Below you'll find density and volume per atom for 13 crystals that contain scandium. These are calculated values. I used VASP with PBEsol.

```
crystal        structure  density (g/cm³)  volume per atom (Å³)
ScNbSi2Te8            Cm            6.207                27.081
GdScTe2             R-3m            7.108                26.715
ScAlCdPt           F-43m            9.094                17.322
La2YScO6           P-3m1            5.326                15.829
ScBiO3               R3m            6.936                14.458
LaScIn2O6            R32            6.378                13.264
Y3ScGaInN6            Cm            6.341                12.663
Ba2ScCu3O7          Pmmm            6.288                12.640
ScZn3InO6            R3m            5.497                12.411
MgSc2O4              R3m            3.499                12.082
ScAl4GaIn2O12         P1            4.758                11.241
Sc3GaInN5           Imm2            5.796                11.158
ScB3N4              Amm2            3.445                 8.039
```

- Crystals with a larger volume per atom mostly have a higher density as well. It's a tendency, not a rule.
- ScNbSi2Te8 and ScBiO3 go against this. ScNbSi2Te8 has the larger volume per atom of the two (27.081 Å³ against 14.458 Å³), but its density is lower: 6.207 g/cm³ against 6.936 g/cm³.
- La2YScO6 does not follow the tendency either, compared with Ba2ScCu3O7. Its volume per atom is larger, at 15.829 Å³ against 12.640 Å³. Its density is lower, though, at 5.326 g/cm³ against 6.288 g/cm³.
- The density follows from two numbers. Divide the mean atomic mass in u by the volume per atom in Å³. Multiply by 1.6605 and you have g/cm³.
- The largest volume per atom in the table belongs to ScNbSi2Te8 (27.081 Å³). The smallest belongs to ScB3N4 (8.039 Å³).